**Point defects in crystals that contain indium and their defect formation energy, maximum shift of a host atom and outward shift of the neighbours**

The table lists the defect formation energy, maximum shift of a host atom and outward shift of the neighbours of 9 point defects in crystals that contain indium, calculated with PET-OMat-S+D3(BJ) in UPET.

```
crystal       crystal structure                                                                                        defect  defect formation energy (eV)  max. shift of a host atom (Å)  mean outward shift of neighbours (Å)
In5SbAs2P2                  R3m                                              P-on-As antisite (site 2 of 2), cell of 30 atoms                           0.0                           0.07                                −0.068
GaInN2                     P3m1                                           N vacancy (next to 1 Ga and 3 In), cell of 35 atoms                           1.1                           0.17                                −0.080
GaInSbAs                   Pmm2                                                           Sb-on-In antisite, cell of 32 atoms                           1.4                           0.12                                 0.093
GaIn3TeSe3                 P3m1                                                    Se vacancy (site 3 of 3), cell of 31 atoms                           2.4                           0.33                                −0.321
AlGa2InAs4                  R3m                                                                  In vacancy, cell of 31 atoms                           2.5                           0.47                                −0.427
Al2In2AsP3                   Cm  P vacancy (next to 1 Al and 3 In), +0.5% biaxial strain in the (001) plane, cell of 47 atoms                           2.5                           0.33                                −0.180
GaInSe2                   P-6m2                                                   Se vacancy (next to 3 Ga), cell of 31 atoms                           3.0                           0.44                                −0.153
Al2GaInN4                 P-42m                                                            N-on-Al antisite, cell of 32 atoms                           8.6                           0.35                                 0.091
Sc2Zn2GaInO8                 Cm                                                    Sc vacancy (site 2 of 2), cell of 27 atoms                          11.8                           0.72                                 0.239
```

A higher defect formation energy is, for most entries, accompanied by a larger maximum shift of a host atom. One exception concerns the N-on-Al antisite in Al2GaInN4 and the In vacancy in AlGa2InAs4. The defect formation energy is higher for the N-on-Al antisite in Al2GaInN4 (8.6 eV) than for the In vacancy in AlGa2InAs4 (2.5 eV), whereas the maximum shift of a host atom is smaller for the N-on-Al antisite in Al2GaInN4 (0.35 Å) than for the In vacancy in AlGa2InAs4 (0.47 Å). The Sc vacancy in Sc2Zn2GaInO8 and the P-on-As antisite in In5SbAs2P2 mark the two ends of the maximum shift of a host atom range, at 0.72 Å and 0.07 Å respectively.